Defect formation energy, outward shift of the neighbours and maximum shift of a host atom in a set of aluminium vacancies in crystals that contain oxygen

The table below lists defect formation energy, outward shift of the neighbours and maximum shift of a host atom for 10 aluminium vacancies in crystals that contain oxygen, calculated with MACE-MPA-0 in MACE 0.3.16.

```
crystal     crystal structure                                                                  defect  defect formation energy (eV)  mean outward shift of neighbours (Å)  max. shift of a host atom (Å)
SrAl4O7                  C2/c                              Al vacancy (site 2 of 2), cell of 23 atoms                         12.58                                 0.379                           0.73
Al3GaO6                    Cm                              Al vacancy (site 3 of 3), cell of 29 atoms                         12.71                                 0.242                           0.40
Al2O3                    C2/m                              Al vacancy (6-fold site), cell of 29 atoms                          4.66                                 0.218                           0.38
Al2Cd3SnO8                 Cm                              Al vacancy (site 2 of 2), cell of 27 atoms                         10.47                                 0.246                           0.34
ScAl2InO6                  R3                              Al vacancy (site 1 of 2), cell of 39 atoms                         11.11                                 0.166                           0.30
AlIn3O6                    R3                                            Al vacancy, cell of 39 atoms                         10.75                                 0.213                           0.23
NaAlO2                   R-3m  Al vacancy, +1.2% biaxial strain in the (0001) plane, cell of 27 atoms                         11.28                                 0.211                           0.22
AlGaCu2O4               P-3m1                                            Al vacancy, cell of 31 atoms                          8.77                                 0.160                           0.17
AlCuO2               P6_3/mmc                                            Al vacancy, cell of 31 atoms                          9.00                                 0.137                           0.14
Sr3AlO                  Pm-3m                                            Al vacancy, cell of 39 atoms                          0.98                                 0.093                           0.09
```

The Al vacancy in SrAl4O7 has the largest outward shift of the neighbours here, at 0.379 Å, and the Al vacancy in Sr3AlO the smallest, at 0.093 Å. Broadly, a larger maximum shift of a host atom comes with a larger outward shift of the neighbours in this table, although the pattern is not strict. The Al vacancy in Al3GaO6 and the Al vacancy in Al2Cd3SnO8 go against this tendency. The Al vacancy in Al3GaO6 has the larger maximum shift of a host atom (0.40 Å against 0.34 Å), yet its outward shift of the neighbours is smaller (0.242 Å against 0.246 Å). For the defect energies, the defects are neutral and the pure elements serve as the source and sink of atoms.